For 9 films with (11-20) faces that contain nitrogen, the density of states near the Fermi level and mean nearest-neighbour distance have been calculated with PBEsol, using VASP. The results are collected in the table below.

```
crystal          crystal structure                    film  DOS within 0.2 eV of the Fermi level (states/eV per atom)  mean nearest-neighbour distance (Å)
VN(11-20)                 wurtzite                   8.9 Å                                                      0.801                               1.8473
NbVN2(11-20)                 P-6m2                   4.3 Å                                                      0.861                               1.9317
WMoN2(11-20)                  P3m1                   7.3 Å                                                      0.460                               1.9777
HfMoN2(11-20)                P-6m2                   4.5 Å                                                      0.588                               2.0319
HfN(11-20)                wurtzite                   8.6 Å                                                      0.353                               2.0596
MoN(11-20)                 WC type                   5.7 Å                                                      0.455                               2.0743
TiNbCN(11-20)                  R3m                   9.2 Å                                                      0.363                               2.0752
WN(11-20)                  WC type                   5.7 Å                                                      0.337                               2.0929
Ca6Mg4N5(11-20)                  –  9 Å, Mg at the surface                                                      0.361                               2.1449
```

A higher density of states near the Fermi level is, for the most part, accompanied by a smaller mean nearest-neighbour distance. One departure from the trend concerns TiNbCN(11-20) and HfN(11-20). With a density of states near the Fermi level of 0.363 states/eV per atom, TiNbCN(11-20) lies above HfN(11-20) at 0.353 states/eV per atom, but its mean nearest-neighbour distance, 2.0752 Å, is larger than that of HfN(11-20), 2.0596 Å. The values of mean nearest-neighbour distance are bounded by those of Ca6Mg4N5(11-20) and VN(11-20), at 2.1449 Å and 1.8473 Å respectively.